Calculated band gap and ionisation energy of films that contain aluminium

Listed here are 10 films that contain aluminium with their band gap and ionisation energy, each obtained from a PBEsol calculation in Quantum ESPRESSO.

```
crystal,crystal structure,film,band gap (eV),ionisation energy (eV)
AlInO3(010),Cc,6.1 Å,2.1,6.477
NbAlO4(010),P2_12_12,7.4 Å,2.3,6.462
ScAlO3(001),Pnma,9.8 Å,3.6,6.403
AlH3(11-20),R-3c,4.4 Å,2.9,6.323
Al2AsP(11-20),R3m,3.9 Å,2.0,5.843
Al2In3Sb4As(11-20),R3m,4.4 Å,1.3,5.043
AlGaPN(010),Cm,7.0 Å,1.0,4.915
Sc3AlInN5(010),Imm2,4.5 Å,1.1,4.011
Sc2AlIn3N6(010),–,"10 Å, N at the surface",0.4,4.004
Sc2AlGaN4(110),P4/mmm,6.5 Å,0.3,3.843
```

For ionisation energy, the range runs from 3.843 eV for Sc2AlGaN4(110) up to 6.477 eV for AlInO3(010). Where the band gap is larger, the ionisation energy is usually higher too. The trend does not hold for ScAlO3(001) and AlInO3(010). Although ScAlO3(001) has the larger band gap (3.6 eV against 2.1 eV), its ionisation energy is lower: 6.403 eV against 6.477 eV. Taking the 4 crystals that contain nitrogen separately, their mean ionisation energy is 4.193 eV, and that of the others 6.092 eV.